**Volume per atom and maximum zone-centre phonon frequency without LO shift in a set of crystals of space group P4/mbm**

This table collects PET-OMat-S results for the volume per atom and maximum zone-centre phonon frequency without LO shift of 8 crystals of space group P4/mbm. I performed the calculations with UPET.

| crystal | volume per atom (Å³) | max. phonon at Γ, no LO shift (cm⁻¹) |
|---|---|---|
| Th3Ge2 | 26.692 | 172 |
| Sc2Al2Sn | 20.837 | 373 |
| Hf3Ga2 | 19.394 | 244 |
| Ta3Cd2 | 19.323 | 258 |
| Zn3Ge2 | 18.620 | 180 |
| Hf2TaSi2 | 17.291 | 444 |
| Zr2CrB2 | 13.122 | 649 |
| Ti2CrB2 | 10.716 | 717 |

In general, the volume per atom is smaller where the maximum zone-centre phonon frequency without LO shift is higher, although the trend is not strict. An exception is found for Sc2Al2Sn and Zn3Ge2: the maximum zone-centre phonon frequency without LO shift of Sc2Al2Sn is higher (373 cm⁻¹ against 180 cm⁻¹), yet its volume per atom is larger (20.837 Å³ against 18.620 Å³). At the upper end of the volume per atom values lies Th3Ge2 with 26.692 Å³. At the lower end lies Ti2CrB2 with 10.716 Å³.